For 9 crystals of space group Pmmn, minimum direct gap and formation energy were calculated with r2SCAN in GPAW, and the table gives the results. Mean atomic masses come from the formulas, not from the calculations.

\begin{tabular}{lrrr}
\hline
crystal & mean atomic mass (u) & minimum direct gap (eV) & formation energy (eV/atom) \\
\hline
RbAlF4 & 31 & 8.3 & -3.62 \\
Nb2O5 & 38 & 3.4 & -2.93 \\
Mg2SeS & 40 & 2.7 & -1.57 \\
Ta2O5 & 63 & 3.4 & -3.07 \\
K3AuGe4 & 76 & 1.1 & -0.31 \\
Cd2SeS & 84 & 0.4 & -0.69 \\
Cs3CuGe4 & 94 & 1.2 & -0.26 \\
Cs3AgGe4 & 100 & 1.5 & -0.27 \\
Cs3AuGe4 & 111 & 1.2 & -0.35 \\
\hline
\end{tabular}

Cs3CuGe4 has the highest formation energy in the table, -0.26 eV/atom. The lowest belongs to RbAlF4, with -3.62 eV/atom. As a rule, though not in every case, the crystals with a higher mean atomic mass also have a higher formation energy. The tendency fails for Cs3AuGe4 and Cs3CuGe4: mean atomic mass 111 u against 94 u, formation energy -0.35 eV/atom against -0.26 eV/atom. The crystal with the higher mean atomic mass, Cs3AuGe4, has the lower formation energy.